# Crystals that contain iron and their formation energy, volume per atom and maximum atomic spin moment

This table covers 15 crystals that contain iron. Their formation energy, volume per atom and maximum atomic spin moment were calculated with PBE using VASP. Mean atomic masses in the table come directly from the formulas, not from the calculations.

\begin{tabular}{lrrrr}
\hline
crystal & formation energy (eV/atom) & volume per atom (Å³) & max. spin moment of an atom (μB) & mean atomic mass (u) \\
\hline
SrFe4Sb12 (Im-3) & -0.174 & 23.0 & 0.6 & 104.2 \\
Fe7AsP6 (Cmc2\_1) & -0.508 & 11.8 & 0.8 & 46.5 \\
VFeB (Pmma) & -0.574 & 9.5 & 0.9 & 39.2 \\
Y8Fe5C12 (C2/m) & -0.217 & 14.3 & 1.6 & 45.4 \\
FeCuRe2 (Pmm2) & 0.218 & 13.4 & 1.7 & 123.0 \\
TiFe2Sn3Bi (Pnma) & 0.072 & 21.9 & 2.0 & 103.5 \\
Ba2Mn3Ga2Fe12 (R-3m) & 0.307 & 14.4 & 2.1 & 65.7 \\
FePtIr6 (P4/mmm) & 0.024 & 14.3 & 2.6 & 175.5 \\
Fe3Sn (Fm-3m) & 0.076 & 13.6 & 2.6 & 71.6 \\
Fe5Pd (P-3m1) & 0.119 & 12.7 & 2.8 & 64.3 \\
FeCo3Ni3Pd5 (P31m) & 0.050 & 13.1 & 2.9 & 78.4 \\
FePd3 (P4/mmm) & -0.084 & 14.7 & 3.3 & 93.8 \\
MgFeSe2 (Cm) & -0.581 & 25.0 & 3.4 & 59.5 \\
Fe3O5 (Amm2) & -1.154 & 11.0 & 3.5 & 30.9 \\
Li4FeF7 (F-43m) & -2.705 & 12.3 & 4.2 & 18.0 \\
\hline
\end{tabular}

Between Li4FeF7, at −2.705 eV/atom, and Ba2Mn3Ga2Fe12, at 0.307 eV/atom, lie all other formation energies of the table. The formation energy and the mean atomic mass mostly rise together in this table.

Against the trend, Ba2Mn3Ga2Fe12 combines a higher formation energy than FePtIr6 (0.307 eV/atom versus 0.024 eV/atom) with a lower mean atomic mass (65.7 u versus 175.5 u). A further exception is Fe5Pd: its formation energy of 0.119 eV/atom is higher than the −0.174 eV/atom of SrFe4Sb12, yet its mean atomic mass of 64.3 u is lower than that of SrFe4Sb12 (104.2 u). With PBE, volumes tend to come out slightly above measured values, and densities slightly below.